The table collects the calculated maximum atomic spin moment and maximum gap near the Fermi level of 11 point defects in crystals that contain oxygen, obtained with LDA as implemented in CP2K 2026.2. The geometries used here had been obtained beforehand by relaxation with PBEsol.

| crystal | crystal structure | defect | max. spin moment of an atom (μB) | max. gap near the Fermi level (eV) |
|---|---|---|---|---|
| V2MnO6 | C2/m | O interstitial, cell of 28 atoms | 4.4 | 0.5 |
| ScFeBi2O6 | R3 | Mn-doped, cell of 40 atoms | 4.1 | 0.6 |
| Ga3InCd2O8 | R-3m | N-doped, cell of 28 atoms | 0.7 | 0.7 |
| ZrTi2Pb3O9 | Pmm2 | Ag-doped, cell of 30 atoms | 0.3 | 1.3 |
| PbTiO3 | P4mm | 12.5% Bi | 0.2 | 1.3 |
| ZrTiO4 | Cm | 25% V | 1.0 | 1.9 |
| VTlO3 | Pbcm | H-doped, cell of 40 atoms | 0.9 | 2.2 |
| TiO2 | Imma | Ti vacancy, +3% biaxial strain in the (100) plane, cell of 29 atoms | 0.0 | 2.6 |
| MgZnO2 | R-3m | Zn vacancy, cell of 51 atoms | 0.1 | 2.7 |
| ZrSiO4 | Imm2 | 12.5% Sb, −1.5% biaxial strain in the (110) plane | 0.4 | 2.7 |
| SiO2 | P3_221 | Al-doped, cell of 54 atoms | 0.2 | 6.4 |

Across the table, a larger maximum atomic spin moment mostly coincides with a smaller maximum gap near the Fermi level. An exception to this tendency is provided by H-doped VTlO3 and Ag-doped ZrTi2Pb3O9: H-doped VTlO3 has the larger maximum atomic spin moment of the two (0.9 μB against 0.3 μB), yet its maximum gap near the Fermi level (2.2 eV) is larger than that of Ag-doped ZrTi2Pb3O9 (1.3 eV). Likewise, the maximum atomic spin moment of ZrSiO4 with 12.5% Sb is larger than that of PbTiO3 with 12.5% Bi (0.4 μB compared with 0.2 μB), whereas its maximum gap near the Fermi level is larger (2.7 eV against 1.3 eV). Values of the maximum gap near the Fermi level range from 0.5 eV for the O interstitial in V2MnO6 to 6.4 eV for Al-doped SiO2.